Band gaps of crystals of space group P2/m that contain nitrogen

Using WC as implemented in FLEUR MaX-R8.1, we obtain the band gaps of 10 crystals of space group P2/m that contain nitrogen, shown in the table. The calculations start from structures relaxed with PBEsol. The mean atomic mass follows from the formula alone and is not a result of the calculations.

| crystal | mean atomic mass (u) | band gap (eV) |
|---|---|---|
| YSc5N6 | 33.1 | 0.00 |
| ZrTi2VN4 | 36.7 | 0.00 |
| Ti6CN5 | 30.8 | 0.00 |
| YScAlN3 | 33.8 | 0.33 |
| LuSc2InN4 | 54.5 | 0.63 |
| YSc2InN4 | 43.7 | 0.71 |
| Li4LaNbN4 | 31.6 | 0.94 |
| Li4YNbN4 | 26.6 | 1.02 |
| YScInN3 | 48.5 | 1.05 |
| Sc2GaInN4 | 41.3 | 1.55 |

We find no clear connection between the mean atomic mass and the band gap of these crystals. Crystals that contain indium, 4 in number, reach a mean band gap of 0.98 eV, while the others reach 0.38 eV.